For 16 films with (010) faces that contain phosphorus, ionisation energy, electron affinity and minimum direct gap were calculated with HSE06@PBE in GPAW. The table sums up what came out. Structural relaxation was done separately and earlier, with PBE.

\begin{tabular}{lrrrrr}
\hline
crystal & crystal structure & film & ionisation energy (eV) & electron affinity (eV) & minimum direct gap (eV) \\
\hline
Al2GaIn2P5(010) & Cm & 4.0 Å & 6.132 & 3.4 & 2.84 \\
Al2SbP(010) & Cm & 4.1 Å & 5.848 & 3.5 & 2.53 \\
Al2Ga2InAs2P3(010) & Cm & 8.0 Å & 5.752 & 3.8 & 2.18 \\
Ga3AsP2(010) & Imm2 & 5.9 Å & 5.538 & 4.6 & 1.66 \\
Al2Ga4Sb4AsP(010) & – & 9 Å, P at the surface & 5.002 & 3.7 & 1.25 \\
Al6As5P(010) & Cm & 18.1 Å & 5.776 & 4.1 & 2.22 \\
AlGaTlP3(010) & Imm2 & 8.0 Å & 5.577 & 3.8 & 1.80 \\
AlGa2InP4(010) & Cm & 5.9 Å & 6.070 & 4.2 & 1.84 \\
GaAlP2(010) & Pmc2\_1 & 6.7 Å & 6.051 & 3.7 & 2.62 \\
AlGa2P3(010) & – & 12 Å, P at the surface & 5.950 & 4.1 & 2.47 \\
Al4As3P(010) & Cm & 6.0 Å & 5.852 & 4.8 & 1.01 \\
Al3As2P(010) & Imm2 & 6.0 Å & 5.983 & 4.8 & 1.21 \\
Al3AsP2(010) & Imm2 & 17.8 Å & 5.917 & 4.2 & 2.31 \\
AlGaInP3(010) & Imm2 & 4.0 Å & 5.980 & 3.5 & 2.46 \\
Al2InP2N(010) & – & 12 Å, N at the surface & 5.239 & 4.2 & 1.07 \\
Al3GaAs3P(010) & Cm & 10.0 Å & 5.719 & 4.2 & 1.88 \\
\hline
\end{tabular}

Sorting by minimum direct gap mostly sorts by electron affinity in reverse: crystals with a larger minimum direct gap generally show a smaller electron affinity. Compare Al3AsP2(010) with Al2Ga4Sb4AsP(010): Al3AsP2(010) has the larger minimum direct gap, 2.31 eV against 1.25 eV, and still its electron affinity is larger, 4.2 eV against 3.7 eV. The largest minimum direct gap in the table belongs to Al2GaIn2P5(010), at 2.84 eV, and the smallest to Al4As3P(010), at 1.01 eV.